I ran HSE06 calculations in VASP for 11 crystals that contain indium, and the table gives the band gaps that came out of them. The crystal structures used here had already been relaxed with PBEsol. Unlike the other columns, the mean atomic mass follows from the formula alone.

| crystal | mean atomic mass (u) | band gap (eV) |
|---|---|---|
| Ga3InSb4 (P-43m) | 101.38 | 0.612 |
| InAs (rock salt) | 94.87 | 0.000 |
| InBSb2 (P3m1) | 92.29 | 0.000 |
| AlIn4As5 (I-4m2) | 86.09 | 0.860 |
| InSbS2 (P-6m2) | 75.17 | 0.000 |
| In2CS (P3m1) | 68.43 | 0.495 |
| Al3In2As3P2 (R3m) | 59.73 | 1.686 |
| Ga2InP3 (P3m1) | 57.86 | 1.926 |
| Ga3InP4 (P-4m2) | 55.99 | 2.232 |
| NbIn2SbO8 (P2) | 47.69 | 4.166 |
| Y2Al5InN8 (R-3m) | 33.72 | 1.697 |

Crystals with a higher mean atomic mass mostly have a smaller band gap. Ga3InSb4 and InSbS2 go against this: with 101.38 u against 75.17 u, Ga3InSb4 has the higher mean atomic mass, while its band gap (0.612 eV) is larger than that of InSbS2 (0.000 eV). These calculations cannot tell us whether every one of these crystals can actually be made. Some are known only on paper.